This table contains 10 crystals of two elements together with their formation energy, elastic constant C12 and transverse speed of sound. None of the values were taken from elsewhere, since I calculated all of them with PET-OMat-S in UPET 0.3.1.

| crystal | structure | formation energy (eV/atom) | C12 (GPa) | transverse speed of sound (km/s) |
|---|---|---|---|---|
| Tl4C3 | R-3m | 1.554 | 56 | 1.7 |
| LaIn3 | Cu3Au type | -0.508 | 32 | 1.9 |
| Sn3P4 | P6_3/m | 0.234 | 33 | 1.9 |
| BaSe | rock salt | -2.048 | 14 | 2.1 |
| TiNi | CsCl type | -0.357 | 142 | 2.2 |
| NiPt | P4/mmm | -0.099 | 141 | 2.3 |
| HfRh3 | Cu3Au type | -0.746 | 172 | 2.8 |
| Cr3Ge2 | P-6m2 | 0.071 | 97 | 3.1 |
| Si7Ge3 | I-4m2 | 0.013 | 23 | 4.2 |
| GaN | rock salt | -0.045 | 159 | 4.3 |

The transverse speed of sound and the formation energy do not seem to be related in any clear way here.